Calculated values of shear modulus, elastic constant C33 and lattice parameter c are reported here for 10 crystals of space group I-42d. They were obtained with CP2K 2026.2 at the LDA level.

| crystal | shear modulus (GPa) | C33 (GPa) | c (Å) |
|---|---|---|---|
| CdSnAs2 | 27.06 | 81 | 11.8754 |
| GaAgSe2 | 20.45 | 78 | 11.0647 |
| CdSiAs2 | 35.01 | 93 | 10.9352 |
| CdSnSb2 | 21.02 | 64 | 12.7548 |
| AgGaS2 | 23.09 | 93 | 10.4519 |
| CdGeAs2 | 31.43 | 86 | 11.2240 |
| Si2SnC | 81.12 | 178 | 9.7192 |
| InCuSe2 | 24.36 | 88 | 11.5144 |
| Zn2TeSe | 28.66 | 87 | 11.6033 |
| CdSnP2 | 33.36 | 96 | 11.4442 |

Crystals with a higher elastic constant C33 generally also have a higher shear modulus, although the trend is not without exceptions. AgGaS2 and CdGeAs2 depart from this trend: AgGaS2 has the higher elastic constant C33 (93 GPa against 86 GPa), yet its shear modulus is lower (23.09 GPa against 31.43 GPa). Si2SnC shows the highest shear modulus of all entries, 81.12 GPa. At the other end of the range lies GaAgSe2, with 20.45 GPa. The values CdSnP2 33.36 GPa, CdSnAs2 27.06 GPa, CdSnSb2 21.02 GPa show a monotonic decrease in the shear modulus as the varying element descends its group.